### Calculated mean nearest-neighbour distance, Fermi velocity and density of crystals of three elements

The following table gives calculated values for 6 crystals of three elements: the mean nearest-neighbour distance, Fermi velocity and density, obtained with optB88-vdW in Quantum ESPRESSO 7.5. Note on the mass column: these values follow from the formulas and are not calculated results.

<table>
<tr><th>crystal</th><th>structure</th><th>mean nearest-neighbour distance (Å)</th><th>mean Fermi velocity (×10⁵ m/s)</th><th>density (g/cm³)</th><th>mean atomic mass (u)</th></tr>
<tr><td>ZnAlC</td><td>half-Heusler</td><td>2.3006</td><td>6.962</td><td>4.6</td><td>34.8</td></tr>
<tr><td>AlGaC</td><td>half-Heusler</td><td>2.3983</td><td>9.371</td><td>4.3</td><td>36.2</td></tr>
<tr><td>ZnNiCu2</td><td>P4/mmm</td><td>2.5320</td><td>6.282</td><td>8.8</td><td>62.8</td></tr>
<tr><td>Li2GaPd</td><td>F-43m</td><td>2.6331</td><td>8.403</td><td>5.6</td><td>47.5</td></tr>
<tr><td>Li2AlPd</td><td>F-43m</td><td>2.6376</td><td>8.367</td><td>4.3</td><td>36.8</td></tr>
<tr><td>Li2InPd</td><td>F-43m</td><td>2.7645</td><td>8.693</td><td>6.0</td><td>58.8</td></tr>
</table>

On the whole, the mean atomic mass and the density rise together: where the mean atomic mass is higher, the density is mostly higher too. The trend does not hold for Li2AlPd and ZnAlC. Although Li2AlPd has the higher mean atomic mass, 36.8 u compared with 34.8 u, its density of 4.3 g/cm³ is lower than that of ZnAlC, 4.6 g/cm³. For Li2AlPd the lower density follows from the space its atoms occupy. Each atom has 14.125 Å³, while in ZnAlC each has 12.498 Å³, and this outweighs the heavier atoms of Li2AlPd. Averaged over the 3 crystals that contain aluminium, the density comes to 4.4 g/cm³, compared with 6.8 g/cm³ for the rest.